**Computed maximum atomic spin moment and maximum gap near the Fermi level for point defects in crystals that contain oxygen**

We ran HSE06 in VASP 6.6.1 on 13 point defects in crystals that contain oxygen. What came out is the maximum atomic spin moment and maximum gap near the Fermi level you see in the table. One thing to know: the crystal structures came from an earlier relaxation with LDA.

| crystal | crystal structure | defect | max. spin moment of an atom (μB) | max. gap near the Fermi level (eV) |
|---|---|---|---|---|
| InCuO2 | P6_3/mmc | 6.25% N | 0.28 | 1.7 |
| Mg2TiGeO6 | R3 | Bi-doped, cell of 40 atoms | 0.18 | 1.8 |
| Mg2Zn3O5 | Cm | Ag-doped, cell of 30 atoms | 0.38 | 1.8 |
| Ba2CaMoO6 | I4/m | 16.7% F | 0.79 | 2.0 |
| MgTiBi2O6 | R3 | Ti-on-Bi antisite (site 2 of 2), cell of 30 atoms | 0.63 | 2.2 |
| AgTcO4 | I4_1/a | Ag vacancy, cell of 23 atoms | 0.19 | 2.2 |
| WPbO4 | I4_1/a | W-on-Pb antisite, cell of 24 atoms | 1.73 | 2.3 |
| NbBO4 | I4_1/amd | B vacancy, cell of 35 atoms | 0.57 | 2.4 |
| CsKO | half-Heusler | K vacancy, cell of 47 atoms | 0.07 | 2.8 |
| Li2MnO3 | C2/m | Li vacancy (site 3 of 3), cell of 35 atoms | 2.87 | 3.4 |
| MgScGaO4 | R3m | Ti-doped, cell of 28 atoms | 0.88 | 4.3 |
| LiGaO2 | R-3m | Li-on-Ga antisite, cell of 28 atoms | 0.27 | 5.4 |
| La2Si3O9 | P6_3/m | Al-doped, cell of 28 atoms | 0.28 | 5.6 |

In this set of crystals, the maximum atomic spin moment and the maximum gap near the Fermi level don't show a clear connection. The maximum gap near the Fermi level runs from 1.7 eV for InCuO2 with 6.25% N up to 5.6 eV for Al-doped La2Si3O9.